For 14 crystals that contain nickel we computed the net spin moments per atom at the LDA level in VASP 6.6.1. The results are given in the following table. The geometries come from an earlier relaxation with PBEsol. We list the mean atomic mass for reference. It is taken from the formula rather than computed.

```
crystal               net moment per atom (μB)  mean atomic mass (u)
FeCoNiPd (P2/m)                           1.34                 69.97
Fe3NiN (Pm-3m)                            1.22                 48.05
MnFeNi6 (Fm-3m)                           1.15                 57.87
Mn3Zn4Ni (Cmmm)                           1.04                 60.63
CoNiPd2 (Pmmm)                            0.79                 82.62
Na2NiO2 (P-3m1)                           0.25                 27.33
V2NiO6 (C2/m)                             0.22                 28.51
Sr2NiWO6 (Fm-3m)                          0.20                 51.38
Sr2NiMoO6 (Fm-3m)                         0.20                 42.59
Mg4CoNiIr10B4 (P4/m)                      0.11                109.01
NiCu3Pt (R3m)                             0.07                 88.88
Al6Co2NiPtRh2 (Imm2)                      0.07                 61.61
Sr2NiWO6 (P4/mbm)                         0.06                 51.38
LiNiO2 (I4_1/amd)                         0.00                 24.41
```

In this table there is no clear relation between the net spin moment per atom and the mean atomic mass. Of all the crystals listed, FeCoNiPd has the largest net spin moment per atom at 1.34 μB, while LiNiO2 has the smallest at 0.00 μB.